# Calculated minimum direct gaps for crystals of four elements

Below you find the minimum direct gaps of 8 crystals of four elements. None of these values were measured. They were calculated with M08-HX in VASP. All structures had been relaxed in advance. That relaxation used r2SCAN, a different method. The mean atomic mass was not computed by the program. It is simply worked out from the formula.

| crystal | structure | minimum direct gap (eV) | mean atomic mass (u) |
|---|---|---|---|
| Hg4Te2SeS | P3m1 | 1.844 | 146.1 |
| In4SbAs2P | R3m | 2.061 | 95.2 |
| In2CdGeAs4 | I-42m | 2.742 | 89.3 |
| Ga4SbAs2P | R3m | 2.941 | 72.7 |
| Cd4Te2SeS | P3m1 | 3.175 | 102.0 |
| Al4SbAs2P | R3m | 3.609 | 51.3 |
| CuSeCN | P6_3mc | 5.106 | 42.1 |
| CuCSN | P6_3mc | 5.705 | 30.4 |

The minimum direct gap is largest for CuCSN. Its value is 5.705 eV. The minimum direct gap is smallest for Hg4Te2SeS. Its value is 1.844 eV. Now compare the minimum direct gap with the mean atomic mass. Crystals with a larger minimum direct gap mostly have a lower mean atomic mass. This is a tendency, not a strict rule. Here is one exception. The minimum direct gap of Cd4Te2SeS is 3.175 eV, and that of In2CdGeAs4 is 2.742 eV. So Cd4Te2SeS has the larger minimum direct gap. But the mean atomic mass of Cd4Te2SeS is higher: 102.0 u, compared with 89.3 u for In2CdGeAs4. In Al4SbAs2P 3.609 eV, Ga4SbAs2P 2.941 eV, In4SbAs2P 2.061 eV, the other elements stay the same. Only one element moves down a group. The minimum direct gap goes down at every step of this series.